# Computed values of ionisation energy, electron affinity and band gap for films with (11-20) faces that contain tellurium

My calculations with LDA in VASP gave the ionisation energy, electron affinity and band gap of the 6 films with (11-20) faces that contain tellurium shown in the table. Before these calculations, I had relaxed the crystal structures with r2SCAN.

| crystal | crystal structure | film | ionisation energy (eV) | electron affinity (eV) | band gap (eV) |
|---|---|---|---|---|---|
| CdPb4Te4S(11-20) | R3m | 8.8 Å | 5.013 | 4.069 | 0.9 |
| CdTe(11-20) | wurtzite | 13.8 Å | 5.529 | 4.330 | 1.2 |
| MgZnTe2(11-20) | R3m | 6.6 Å | 5.651 | 3.772 | 1.9 |
| MgHgTe2(11-20) | R3m | 4.6 Å | 5.672 | 3.820 | 1.9 |
| Zn2TeS(11-20) | R3m | 4.0 Å | 5.959 | 3.409 | 2.6 |
| MgCdTe2(11-20) | P3m1 | 4.6 Å | 6.016 | 3.529 | 2.5 |

Crystals with a larger electron affinity mostly have a smaller band gap, though this is a tendency and not a strict rule. I noticed at least one case that does not fit. With 4.330 eV, the electron affinity of CdTe(11-20) is larger than the 4.069 eV of CdPb4Te4S(11-20), but the band gap of CdTe(11-20) is larger, at 1.2 eV against 0.9 eV. The electron affinity ranges from 3.409 eV for Zn2TeS(11-20) to 4.330 eV for CdTe(11-20). If I only take the 3 crystals that contain cadmium, the mean electron affinity is 3.976 eV. The other crystals give a mean of 3.667 eV.